Listed below are the calculated volumes per atom of 12 crystals that contain aluminium. The calculations were done with PET-OMAD-S in UPET. The mean atomic mass in the table is not a result of the calculations. It follows directly from the chemical formula.

```
crystal	structure	mean atomic mass (u)	volume per atom (Å³)
AlH3	Fd-3m	8	11.579
GaAlN2	C2/m	31	8.858
SrAl2H2	P-3m1	29	15.960
NaAlTe2	I4/mcm	76	28.009
Al2CuAuSe4	I-4	79	22.530
Al2In2AsN3	Cm	50	15.295
AlGa2InP4	P222_1	51	21.437
AlGa3As3P	Amm2	61	22.106
Al2RuN3	Pmmn	33	8.713
ScAlBi2	R-3m	122	25.956
AlGaAsN	Pmm2	46	16.055
Sc3Al2BN6	Cm	24	11.928
```

The volume per atom is largest for NaAlTe2 (28.009 Å³) and smallest for Al2RuN3 (8.713 Å³). Looking down the table, one sees that the mean atomic mass mostly follows the volume per atom: crystals with a larger volume per atom usually have a higher mean atomic mass.

The trend does not hold for Sc3Al2BN6 and Al2RuN3. Although Sc3Al2BN6 has the larger volume per atom of the two (11.928 Å³ against 8.713 Å³), its mean atomic mass is lower than that of Al2RuN3 (24 u against 33 u). The 5 crystals that contain nitrogen have a mean volume per atom of 12.170 Å³, compared with 21.082 Å³ for the remaining crystals.

These calculations say nothing about whether each crystal can be made. Some of them exist only on paper so far.